**Crystals that contain silicon: band gap and Poisson's ratio**

The table below lists band gap and Poisson's ratio for 6 crystals that contain silicon, calculated with r2SCAN in VASP 6.6.1.

```
crystal,structure,band gap (eV),Poisson's ratio
SiGe,Pm,0.5,0.2074
Si2Sn,I-4m2,0.4,0.2263
Si3Bi4,P-43m,0.3,0.2923
Be2SiSnSb4,I-4,0.2,0.2238
VCo2Si2,I4/mmm,0.0,0.3152
TiNbSi2,P4/mmm,0.0,0.3458
```

Band gap and Poisson's ratio tend to move in opposite directions: where band gap is larger, Poisson's ratio is usually lower. Si2Sn and Be2SiSnSb4 do not fit this pattern. Band gap is larger for Si2Sn (0.4 eV against 0.2 eV), while its Poisson's ratio is higher (0.2263 against 0.2238).